This table covers 9 crystals that contain strontium. The columns give band gap on the k-point mesh and net spin moment per atom, calculated with r2SCAN using VASP. Structure relaxation was done separately, with PBE+U. Zero stands for any gap under 0.1 eV. The formula of each crystal fixes its mean atomic mass. The calculations play no part in it.

```
crystal,structure,mean atomic mass (u),gap on the k-point mesh (eV),net moment per atom (μB)
SrCr2Bi2O7,C2,60.13,1.6,0.00
Sr3MnGe5O14,P321,39.34,1.0,0.22
Ba2SrCo2O6,I4/mmm,52.38,0.7,0.00
Sr5Cr3Co2O14,P1,39.00,0.3,0.25
SrYFe4O7,C2,39.38,0.2,0.00
Sr2CaCr2O6,I4/mmm,37.75,0.0,0.55
Sr2FeBiO6,I4/mmm,53.61,0.0,0.00
Sr4Ti2CrO10,I4/mmm,38.72,0.0,0.12
Sr5Cr4FeO14,P-3m1,38.58,0.0,0.08
```

For the 3 crystals that contain iron, the mean net spin moment per atom is 0.03 μB. For the rest it is 0.19 μB. The net spin moment per atom and the mean atomic mass tend to move in opposite directions. Sr3MnGe5O14 and Sr5Cr4FeO14 go against the tendency. The net spin moment per atom is larger for Sr3MnGe5O14, at 0.22 μB against 0.08 μB. Its mean atomic mass is still higher, at 39.34 u against 38.58 u.